Below are 11 crystals that contain palladium with their minimum optical phonon frequency, bulk modulus and Young's modulus, each calculated with PBEsol using SIESTA.

```
crystal             min. optical phonon at Γ (cm⁻¹)  bulk modulus (GPa)  Young's modulus (GPa)
K2PdF6 (Fm-3m)                                 69.0               20.83                   27.7
Na2PdAs2 (Cmcm)                                39.0               29.18                   32.4
Li2AlPd (F-43m)                               205.8               70.35                   85.5
Pd3Bi2Te2 (R-3m)                              -39.2               86.78                   82.8
NiPdBi2 (P-3m1)                                97.4              101.59                   87.6
LiCuPd (Imma)                                  28.2              102.47                  127.1
Li2Zn4PdPt (R-3m)                              79.8              127.36                  105.8
NiPdGe2 (Pmn2_1)                               89.8              144.48                  143.7
NiPdSi2 (Pmn2_1)                              108.5              171.23                  179.6
CuPd3 (Pmmm)                                   91.2              196.65                  152.5
NiPd3 (Cu3Au type)                            155.7              218.43                  205.6
```

Bulk modulus and Young's modulus mostly rise together here. Compare Pd3Bi2Te2 and Li2AlPd: the bulk modulus is 86.78 GPa against 70.35 GPa, the Young's modulus 82.8 GPa against 85.5 GPa, so Pd3Bi2Te2 combines a higher bulk modulus with a Young's modulus that is lower. The bulk modulus ranges from 20.83 GPa for K2PdF6 to 218.43 GPa for NiPd3. Imaginary frequencies are listed as negative values. Any such value means the structure is not stable as given.